Table of density of states near the Fermi level, change in volume per atom and distance to the site's neighbours for point defects in crystals that contain oxygen

The values in this table are calculated density of states near the Fermi level, change in volume per atom and distance to the site's neighbours for 9 point defects in crystals that contain oxygen, obtained with r2SCAN as implemented in the unnamed plane-wave code.

| crystal | crystal structure | defect | DOS within 0.4 eV of the Fermi level (states/eV per atom) | change in volume (%) | mean distance to neighbours (Å) |
|---|---|---|---|---|---|
| VO2 | P4_2/mnm | Si-doped, cell of 24 atoms | 0.36 | 5.390 | 1.77 |
| NbO | Pm-3m | 8.33% W | 0.41 | -0.700 | 2.07 |
| CaNi3O4 | Pm-3n | S-doped, cell of 32 atoms | 0.31 | 3.834 | 2.08 |
| CoPtO2 | R-3m | 25% Ag | 0.19 | 1.690 | 2.10 |
| Fe2O3 | R-3c | P-doped, cell of 40 atoms | 0.29 | 14.692 | 2.12 |
| LaTiO3 | Pnma | 8.33% F | 0.52 | 1.659 | 2.16 |
| Sr2RuO4 | I4/mmm | 5% Cl | 0.44 | 4.164 | 2.26 |
| BaRuO3 | P6_3/mmc | S-doped, cell of 30 atoms | 0.66 | 4.236 | 2.27 |
| Hf6O | P-31c | P-doped, cell of 42 atoms | 0.52 | 2.155 | 2.46 |

The largest change in volume per atom in the table belongs to P-doped Fe2O3, at 14.692 %, and the smallest to NbO with 8.33% W, at -0.700 %. Within this table, the change in volume per atom does not follow the density of states near the Fermi level in any clear way.